Calculated density of states near the Fermi level and defect formation energy of carbon vacancies in crystals that contain carbon

For 10 carbon vacancies in crystals that contain carbon, we calculated the density of states near the Fermi level and defect formation energy with PBE, using VASP, and the results are collected in the table below.

| crystal | crystal structure | defect | DOS within 0.4 eV of the Fermi level (states/eV per atom) | defect formation energy (eV) |
|---|---|---|---|---|
| Ti2C | Fd-3m | C vacancy, cell of 23 atoms | 0.75 | 3.02 |
| Nb2C | CdI2 type | C vacancy, cell of 26 atoms | 0.60 | 2.74 |
| TaSi3C4 | P3m1 | C vacancy (site 2 of 4), cell of 31 atoms | 0.30 | 2.14 |
| HfTaNb2C3 | R3m | C vacancy (next to 3 Hf and 3 Ta), cell of 27 atoms | 0.45 | 1.80 |
| TaC | P6_3/mmc | C vacancy, cell of 31 atoms | 0.39 | 1.60 |
| Hf2TiCN2 | I4/mmm | C vacancy, cell of 29 atoms | 0.31 | 1.41 |
| ZrTaC2 | P4/mmm | C vacancy (next to 2 Ta and 4 Zr), cell of 31 atoms | 0.28 | 0.94 |
| HfTiC2 | R-3m | C vacancy, cell of 27 atoms | 0.21 | 0.94 |
| Ta3NbC4 | Cmmm | C vacancy (next to 1 Nb and 5 Ta), cell of 31 atoms | 0.33 | 0.43 |
| SiGe4C | P3m1 | C vacancy, cell of 23 atoms | 0.19 | -1.11 |

In general, the defect formation energy is higher where the density of states near the Fermi level is higher, although the trend is not strict. An exception is the C vacancy in TaC: its density of states near the Fermi level is higher than that of the C vacancy in TaSi3C4 (0.39 states/eV per atom against 0.30 states/eV per atom), yet its defect formation energy is lower (1.60 eV against 2.14 eV).